**Calculated density and lattice parameter a of crystals of the Cu3Au type that contain aluminium**

For 7 crystals of the Cu3Au type that contain aluminium, the density and lattice parameter a were calculated with LDA, using VASP 6.6.1. The results are collected in the following table. Unlike the other columns, the mean atomic mass was not calculated but taken from the chemical formula.

| crystal | density (g/cm³) | mean atomic mass (u) | a (Å) |
|---|---|---|---|
| Sc3Al | 3.3 | 40.46 | 4.32 |
| TiAl3 | 3.6 | 32.20 | 3.91 |
| AlFe3 | 7.3 | 48.63 | 3.53 |
| YbAl3 | 5.9 | 63.50 | 4.14 |
| Al3Cu | 4.2 | 36.12 | 3.86 |
| AlNi3 | 8.0 | 50.77 | 3.48 |
| AlPt3 | 17.8 | 153.06 | 3.85 |

The density and the lattice parameter a largely ran against each other: a higher density usually came with a smaller lattice parameter a. This did not hold for YbAl3 and TiAl3. The density of YbAl3 was higher (5.9 g/cm³ against 3.6 g/cm³), while its lattice parameter a was larger (4.14 Å against 3.91 Å). Of all the crystals listed, Sc3Al had the largest lattice parameter a and AlNi3 the smallest.